All values in this table were calculated with PBEsol, using Quantum ESPRESSO. It covers the net spin moment per atom and lattice parameter c of 9 crystals of space group R3c.

| crystal | net moment per atom (μB) | c (Å) |
|---|---|---|
| VRuO3 | 0.200 | 15.01 |
| LiVF3 | 0.600 | 14.01 |
| VCrO3 | 0.200 | 13.95 |
| ScTiO3 | 0.176 | 13.92 |
| FeSbO3 | 0.000 | 13.83 |
| TiCrO3 | 0.400 | 13.80 |
| VInO3 | 0.394 | 13.64 |
| TiGaO3 | 0.198 | 13.61 |
| TiAlO3 | 0.200 | 13.34 |

The largest net spin moment per atom in the table belonged to LiVF3, at 0.600 μB, and the smallest to FeSbO3, at 0.000 μB. The data showed no consistent trend between the net spin moment per atom and the lattice parameter c. Averaged over the 4 crystals that contain vanadium, the net spin moment per atom was 0.349 μB. For the rest it was 0.195 μB.